### Memo on formation energy, longitudinal speed of sound and electronic permittivity of crystals that contain hafnium

This memo covers 10 crystals that contain hafnium. For each one the table gives the formation energy, longitudinal speed of sound and electronic permittivity, calculated with PBEsol in VASP.

```
crystal       structure  formation energy (eV/atom)  longitudinal speed of sound (km/s)  electronic relative permittivity
HfTiSe2S2            C2                      -0.989                                 2.3                             7.064
HfSnO3              R3m                      -2.644                                 5.1                             5.845
HfSO              P2_13                      -2.669                                 5.3                             7.295
HfNF       half-Heusler                      -2.477                                 5.8                             6.068
HfGeO4           I4_1/a                      -2.749                                 6.6                             4.701
ZrHfGe2O8            Cm                      -2.611                                 6.6                             4.073
Hf2SiGeO8           I-4                      -3.003                                 6.9                             4.507
Mg2HfTiO6            R3                      -3.179                                 6.9                             4.362
Hf2SiGeO8          Cmmm                      -2.855                                 7.3                             4.526
HfSi2GeO8          C2/m                      -2.645                                 8.4                             4.171
```

Crystals with a higher electronic permittivity tend to have a lower longitudinal speed of sound, though not in every case. I find that Hf2SiGeO8 (Cmmm) and ZrHfGe2O8 break the tendency. Hf2SiGeO8 (Cmmm) has the higher electronic permittivity (4.526 to 4.073), while its longitudinal speed of sound, 7.3 km/s, is higher than that of ZrHfGe2O8, 6.6 km/s. I split the table into the 5 crystals that contain germanium and the remainder. The mean electronic permittivity is 4.396 in the first group and 6.127 in the second.